**Calculated minimum optical phonon frequency, maximum zone-centre phonon frequency without LO shift and formation energy for crystals that contain nitrogen**

In this exercise we look at 14 crystals that contain nitrogen. For each one, the minimum optical phonon frequency, maximum zone-centre phonon frequency without LO shift and formation energy were calculated with PBEsol, using the unnamed plane-wave code.

```
crystal    structure  min. optical phonon at Γ (cm⁻¹)  max. phonon at Γ, no LO shift (cm⁻¹)  formation energy (eV/atom)
Ti4CN3          Pmmm                            150.2                                   668                      -1.698
AlGa2SbN2       Imm2                             45.3                                   722                      -0.267
Si3P2N2       P2_1/m                            104.7                                   992                      -0.419
HfMo3N4        P-6m2                             80.3                                   637                      -0.668
ZrWN          P4/nmm                             24.3                                   451                      -0.288
MnCu2N2        P-3m1                             47.7                                   571                       0.171
GaCu3N         Pm-3m                            -44.5                                   520                       0.270
VW3N4           P3m1                             33.9                                   748                      -0.406
ScInN2          C2/m                            124.3                                   583                      -0.899
ZrSi2N4          R3m                            135.1                                   918                      -1.020
RuMo3N4        P-6m2                           -194.4                                   604                      -0.246
AlGaPN            Pm                             97.8                                   665                      -0.581
GaIn2N3        I-4m2                            101.7                                   608                      -0.144
ScAlN2        Pna2_1                            151.4                                   733                      -1.586
```

Of all the crystals listed, GaCu3N has the highest formation energy, 0.270 eV/atom, while Ti4CN3 has the lowest, -1.698 eV/atom. As a rule, a higher minimum optical phonon frequency tends to come with a lower formation energy in this table, though not in every case. An exception appears with GaIn2N3 and VW3N4. Although GaIn2N3 has the higher minimum optical phonon frequency (101.7 cm⁻¹ against 33.9 cm⁻¹), its formation energy of -0.144 eV/atom is higher than the -0.406 eV/atom of VW3N4. Splitting the table helps here. The 4 crystals that contain gallium average -0.180 eV/atom in formation energy, while the rest average -0.706 eV/atom. Look at the signs in the phonon table. Any negative entry is how an imaginary frequency is written, and an imaginary frequency tells us the structure is not stable in this form.